# Table of density, elastic constant C13 and shear modulus for crystals of space group P-3m1

In this exercise we look at 10 crystals of space group P-3m1. Their density, elastic constant C13 and shear modulus were calculated with PET-OMAD-S, using UPET 0.3.1, and are listed in the table. Unlike the other columns, the mean atomic mass is not calculated but taken from the formula.

| crystal | mean atomic mass (u) | density (g/cm³) | C13 (GPa) | shear modulus (GPa) |
|---|---|---|---|---|
| Si3Ge | 39 | 3.163 | 38.06 | 48.0 |
| Na2PdC2 | 35 | 3.252 | 16.64 | 21.9 |
| CaMg2As2 | 48 | 3.460 | 25.73 | 36.0 |
| Cs2ScCuCl6 | 59 | 3.627 | 7.22 | 7.3 |
| SrMg2As2 | 57 | 3.869 | 24.04 | 35.4 |
| Ca2MgSe3 | 57 | 4.024 | 34.17 | 33.5 |
| BaMg2As2 | 67 | 4.208 | 25.15 | 32.5 |
| ZrV2N3 | 39 | 6.823 | 226.04 | 122.3 |
| Zn2PbSe2S | 88 | 7.164 | 51.32 | 28.1 |
| Ta5NbC6 | 89 | 13.510 | 229.17 | 152.4 |

On the whole, the elastic constant C13 is higher where the shear modulus is higher. The tendency does not hold for CaMg2As2 and Zn2PbSe2S: CaMg2As2 has the higher shear modulus, 36.0 GPa against 28.1 GPa, but a lower elastic constant C13, 25.73 GPa against 51.32 GPa. For CaMg2As2 36.0 GPa, SrMg2As2 35.4 GPa, BaMg2As2 32.5 GPa, where a single element moves down its group, the shear modulus falls every time. The shear modulus ranges from 7.3 GPa for Cs2ScCuCl6 to 152.4 GPa for Ta5NbC6.